## Computed mean nearest-neighbour distance and surface energy of selected films that contain zinc

MACE 0.3.16 calculations at the MACE-MPA-0 level gave the mean nearest-neighbour distance and surface energy of 10 films that contain zinc shown in the table.

```
crystal         crystal structure    film  mean nearest-neighbour distance (Å)  surface energy (J/m²)
ZrHfZn(110)                  I4mm   6.8 Å                               2.8580                  1.626
ZnCu(110)               CsCl type  10.3 Å                               2.5532                  1.036
ZnSiN2(11-20)                P3m1   7.6 Å                               1.7750                  1.007
ZnO(110)              zinc blende   9.7 Å                               1.9578                  0.937
ZnAlPd(110)          half-Heusler   4.1 Å                               2.4934                  0.870
Mg2ZnPd(110)              Heusler  11.4 Å                               2.7436                  0.851
Mg2ZnO3(100)                 C2/m   6.4 Å                               2.1302                  0.760
Zn2SeS(11-20)                 R3m   5.9 Å                               2.3420                  0.378
ZnTe(11-20)              wurtzite   6.5 Å                               2.6266                  0.178
HgZnTe2(11-20)                R3m   6.7 Å                               2.6931                  0.128
```

The surface energy is highest for ZrHfZn(110) (1.626 J/m²) and lowest for HgZnTe2(11-20) (0.128 J/m²). Comparing the surface energy with the mean nearest-neighbour distance for these crystals gives no clear relation.